# Formation energy, effective electron mass and density of crystals of space group C2/m

For 13 crystals of space group C2/m, the formation energy, effective electron mass and density given below were obtained from r2SCAN calculations carried out in VASP.

| crystal | formation energy (eV/atom) | electron mass (mₑ) | density (g/cm³) |
|---|---|---|---|
| MgVS2 | -1.44 | 1.0 | 3.433 |
| Sc5AlN6 | -2.03 | 0.3 | 4.238 |
| LiGaSiO4 | -2.51 | 0.4 | 4.256 |
| CaNb2O6 | -3.17 | 1.2 | 4.301 |
| Cs2AgAuO2 | -0.91 | 0.9 | 5.488 |
| TiGe3O8 | -2.22 | 1.4 | 5.655 |
| SrTl2PbI6 | -1.27 | 0.4 | 5.657 |
| ScAl2Ag3O6 | -2.30 | 0.5 | 6.045 |
| InAlN2 | -0.52 | 0.2 | 6.670 |
| TlCu7O4 | -0.52 | 0.2 | 6.798 |
| Y3In4N7 | -0.85 | 0.2 | 7.230 |
| TlAg3Se2 | -0.23 | 0.3 | 7.929 |
| Bi4PIO4 | -0.91 | 0.2 | 8.734 |

A higher formation energy is, for most entries, accompanied by a smaller effective electron mass. Compared with LiGaSiO4, MgVS2 combines a higher formation energy (-1.44 eV/atom versus -2.51 eV/atom) with a larger effective electron mass (1.0 mₑ versus 0.4 mₑ), contrary to the tendency stated above. For the crystals that contain thallium, 3 in number, the formation energy averages -0.67 eV/atom. The others average -1.69 eV/atom. Among these crystals, TlAg3Se2 has the highest formation energy (-0.23 eV/atom) and CaNb2O6 the lowest formation energy (-3.17 eV/atom).